**Volume per atom and formation energy of crystals of space group P-6m2**

Listed below are 8 crystals of space group P-6m2 together with their volume per atom and formation energy. All values were obtained from r2SCAN calculations performed in GPAW. Users should be aware that some crystals in this set exist only on paper, and that calculations of this kind do not show whether every crystal can be made.

| crystal | volume per atom (Å³) | formation energy (eV/atom) |
|---|---|---|
| Al2CuAgO4 | 10.5 | -2.20 |
| Ta4WN5 | 10.7 | -1.08 |
| ZrWC2 | 11.4 | -0.50 |
| HfCo6Si2Ge4 | 12.5 | -0.28 |
| Ba2Cu2CS | 21.0 | -0.24 |
| AgAu2Sn | 21.9 | 0.00 |
| Cu2PdSn | 16.8 | 0.09 |
| Si5Sn | 22.4 | 0.12 |

Of the crystals listed, Si5Sn has the largest volume per atom (22.4 Å³) and Al2CuAgO4 the smallest (10.5 Å³). Crystals with a larger volume per atom tend to have a higher formation energy as well, although the relation is not strict. One case that departs from this is Ba2Cu2CS, whose volume per atom of 21.0 Å³ exceeds the 16.8 Å³ of Cu2PdSn, while its formation energy of -0.24 eV/atom is lower than the 0.09 eV/atom of Cu2PdSn. The 3 crystals that contain tin have a mean volume per atom of 20.4 Å³, compared with 13.2 Å³ for the others. Although their volume per atom is almost equal, 10.5 Å³ for Al2CuAgO4 and 10.7 Å³ for Ta4WN5, the formation energy differs markedly: -2.20 eV/atom against -1.08 eV/atom.